The table lists Young's modulus, Debye temperature and volume per atom for 12 crystals of space group I4/mmm, calculated with PET-OMat-S in UPET.

```json
[
  {"crystal": "TiAl4Co6Mo", "Young's modulus (GPa)": 239.80, "elastic Debye temperature (K)": 531, "volume per atom (Å³)": 12.083},
  {"crystal": "Hf2VN3", "Young's modulus (GPa)": 331.44, "elastic Debye temperature (K)": 505, "volume per atom (Å³)": 10.967},
  {"crystal": "FeCo2Ni", "Young's modulus (GPa)": 215.01, "elastic Debye temperature (K)": 461, "volume per atom (Å³)": 11.050},
  {"crystal": "YNi2P2C", "Young's modulus (GPa)": 151.62, "elastic Debye temperature (K)": 440, "volume per atom (Å³)": 13.475},
  {"crystal": "WGe2", "Young's modulus (GPa)": 295.92, "elastic Debye temperature (K)": 427, "volume per atom (Å³)": 15.446},
  {"crystal": "Mn2Co3Pt2", "Young's modulus (GPa)": 283.20, "elastic Debye temperature (K)": 421, "volume per atom (Å³)": 12.219},
  {"crystal": "Ni2RuSi6", "Young's modulus (GPa)": 100.38, "elastic Debye temperature (K)": 371, "volume per atom (Å³)": 13.941},
  {"crystal": "VCu8", "Young's modulus (GPa)": 117.07, "elastic Debye temperature (K)": 328, "volume per atom (Å³)": 12.159},
  {"crystal": "Ni2Ir3Si10", "Young's modulus (GPa)": 105.57, "elastic Debye temperature (K)": 312, "volume per atom (Å³)": 14.685},
  {"crystal": "YGa2Pt2", "Young's modulus (GPa)": 103.61, "elastic Debye temperature (K)": 235, "volume per atom (Å³)": 18.419},
  {"crystal": "Sn2Pb2Te3Se", "Young's modulus (GPa)": 50.61, "elastic Debye temperature (K)": 173, "volume per atom (Å³)": 33.068},
  {"crystal": "K5Sr2Bi3", "Young's modulus (GPa)": 20.95, "elastic Debye temperature (K)": 140, "volume per atom (Å³)": 45.385}
]
```

The Debye temperature is mostly lower where the volume per atom is larger. Compare WGe2 with VCu8. With 15.446 Å³, WGe2 has the larger volume per atom (against 12.159 Å³), yet its Debye temperature of 427 K is higher than the 328 K of VCu8. The volume per atom is largest for K5Sr2Bi3, at 45.385 Å³, and smallest for Hf2VN3, at 10.967 Å³. Volume per atom barely separates TiAl4Co6Mo from VCu8 (12.083 Å³, 12.159 Å³). Debye temperature does: 531 K against 328 K.